## A worked example: band gap, effective electron mass and effective hole mass in crystals of space group P-6m2

Here we look at 8 crystals of space group P-6m2. For each one, the band gap, effective electron mass and effective hole mass were computed with GLLB-SC, using GPAW, and the results are collected in the table. The geometry of each crystal comes from an earlier relaxation with rev-vdW-DF2, a separate method.

| crystal | band gap (eV) | electron mass (mₑ) | hole mass (mₑ) |
|---|---|---|---|
| ZnSnS2 | 1.037 | 0.83 | 0.5 |
| WMoSe4 | 1.416 | 0.55 | 1.0 |
| Ga2PCl | 1.978 | 0.55 | 2.1 |
| W3MoTe8 | 1.089 | 0.48 | 0.5 |
| WMoTe4 | 1.101 | 0.47 | 0.5 |
| WMoTe2Se2 | 0.961 | 0.44 | 0.8 |
| W2Te3Se | 0.437 | 0.44 | 0.6 |
| BAs | 0.977 | 0.36 | 0.3 |

For effective electron mass, the table runs from 0.36 mₑ for BAs up to 0.83 mₑ for ZnSnS2. As a rough rule, crystals with a larger band gap also tend to have a larger effective electron mass. The trend breaks for WMoTe4 and ZnSnS2: WMoTe4 has a larger band gap (1.101 eV, against 1.037 eV for ZnSnS2), but the effective electron mass of WMoTe4 is smaller, at 0.47 mₑ against 0.83 mₑ.